Calculations with revPBE+D3(BJ) in CP2K supplied the band gaps shown here for 7 crystals of space group P3m1. Geometries come from an earlier relaxation with PBE. Mean atomic mass is not a calculated result but follows from the chemical formula.

\begin{tabular}{lrr}
\hline
crystal & band gap (eV) & mean atomic mass (u) \\
\hline
ZnCdSe2 & 0.71 & 83.93 \\
Si5SnC6 & 0.99 & 27.60 \\
Ga2SbAs & 0.00 & 84.03 \\
Mg3Zn4CdSe8 & 1.41 & 67.41 \\
MgZn4Cd3Se8 & 0.95 & 78.43 \\
InAlN2 & 0.98 & 42.45 \\
GaInAsN & 0.00 & 68.37 \\
\hline
\end{tabular}

Close in mean atomic mass, at 67.41 u and 68.37 u, the crystals Mg3Zn4CdSe8 and GaInAsN still differ markedly in band gap, with 1.41 eV and 0.00 eV. In general, a higher mean atomic mass goes with a smaller band gap in this table. For ZnCdSe2 (mean atomic mass 83.93 u, band gap 0.71 eV) and GaInAsN (mean atomic mass 68.37 u, band gap 0.00 eV), the tendency fails: the higher mean atomic mass belongs to ZnCdSe2, yet its band gap is larger. The 3 crystals that contain selenium have a mean band gap of 1.02 eV, the others one of 0.49 eV.